# Band gap, effective electron mass and volume per atom of crystals that contain nitrogen

Here are 8 crystals that contain nitrogen with their band gap, effective electron mass and volume per atom, all calculated with PBE in VASP 6.6.1.

| crystal | structure | band gap (eV) | electron mass (mₑ) | volume per atom (Å³) |
|---|---|---|---|---|
| Sc3Al2N5 | Immm | 0.5 | 0.328 | 10.4 |
| ScAl2Ga3N6 | P3m1 | 2.4 | 0.231 | 11.9 |
| Al3InN4 | P3m1 | 1.3 | 0.252 | 11.9 |
| Al2Ga2InN5 | Cm | 1.5 | 0.185 | 12.0 |
| Y2ScAl2N5 | C2/m | 0.8 | 0.329 | 12.1 |
| ScAl3In2N6 | Cm | 1.7 | 0.239 | 13.0 |
| La3Ge2N3O4 | I-4m2 | 0.3 | 0.271 | 13.0 |
| Y3Sc2In3N8 | Pm | 1.2 | 0.249 | 16.4 |

As a rule, though not a strict one, a crystal with a larger band gap has a smaller effective electron mass. Y2ScAl2N5 and La3Ge2N3O4 go against this: Y2ScAl2N5 has the larger band gap (0.8 eV against 0.3 eV), yet its effective electron mass is larger, 0.329 mₑ against 0.271 mₑ. The band gap is largest for ScAl2Ga3N6, at 2.4 eV, and smallest for La3Ge2N3O4, at 0.3 eV.

This kind of calculation leaves open whether each of these crystals can be made, and a few of them exist only on paper.